Point defects in crystals that contain nickel, change in volume per atom and density of states near the Fermi level

The table lists the change in volume per atom and density of states near the Fermi level of 14 point defects in crystals that contain nickel, calculated with PBEsol in the unnamed code.

\begin{tabular}{lrrrr}
\hline
crystal & crystal structure & defect & change in volume (\%) & DOS within 0.4 eV of the Fermi level (states/eV per atom) \\
\hline
Ni & fcc & 12.5\% W & 5.9 & 1.27 \\
Ni7Pt & C2/m & 14.3\% Pd & 4.9 & 1.48 \\
MnNiP & P-62m & 16.7\% Pt & 3.9 & 0.62 \\
Ti2Al2NiCu2Ir & P-4m2 & Cd-doped, cell of 32 atoms & 2.0 & 0.55 \\
NiSi & P2\_13 & As-doped, cell of 32 atoms & 1.5 & 0.36 \\
In2Ni6BiSb & Pmm2 & 8.33\% Mn & 1.4 & 0.65 \\
FeNi & R-3m & Al-doped, cell of 32 atoms & 0.6 & 1.09 \\
Sc5Co4Ni & P4/mmm & Ru-doped, cell of 40 atoms & 0.4 & 0.56 \\
Ni3IrSi3Ge & Pm & Al-doped, cell of 32 atoms & 0.3 & 0.29 \\
Al5Ni3 & C2/m & 8.33\% Fe & 0.1 & 0.45 \\
Ni5Pd & C2/m & Co-doped, cell of 36 atoms & 0.0 & 1.46 \\
Ni4W & I4/m & 25\% Mo & -0.1 & 1.02 \\
Al3Ni & Cmmm & Si-doped, cell of 32 atoms & -0.6 & 0.42 \\
ScNi2 & cubic Laves & Ti-doped, cell of 24 atoms & -1.1 & 0.85 \\
\hline
\end{tabular}

In the table, Ni with 12.5% W has the largest change in volume per atom, at 5.9 %, and Ti-doped ScNi2 has the smallest change in volume per atom, at -1.1 %. The change in volume per atom does not follow the density of states near the Fermi level in any evident way in this table. Compare Ni7Pt with 14.3% Pd and Co-doped Ni5Pd: density of states near the Fermi level 1.48 states/eV per atom and 1.46 states/eV per atom, change in volume per atom 4.9 % and 0.0 %. The first pair is close, the second is not.